**Tabulated minimum direct gaps for crystals with the spinel structure**

Collected below are the minimum direct gaps of 6 crystals with the spinel structure, obtained from rVV10 calculations carried out with VASP. For the structures themselves, a prior relaxation with PBEsol was used. The column for mean atomic mass stands apart from the others, being derived from the formula rather than calculated.

```
crystal   minimum direct gap (eV)  mean atomic mass (u)
MgSc2O4                      3.87                 25.46
Mg2SnO4                      2.03                 33.05
MgSc2S4                      1.52                 34.64
MgSc2Se4                     1.01                 61.44
Zn2SnO4                      0.44                 44.78
Cd2SnO4                      0.16                 58.22
```

The largest minimum direct gap in the table, 3.87 eV, belongs to MgSc2O4, whereas Cd2SnO4 has the smallest, 0.16 eV. Where the mean atomic mass is higher, the minimum direct gap is usually smaller. A comparison of MgSc2Se4 with Zn2SnO4 runs the other way. With 61.44 u against 44.78 u, the mean atomic mass of MgSc2Se4 is higher, while its minimum direct gap, 1.01 eV against 0.44 eV, is larger.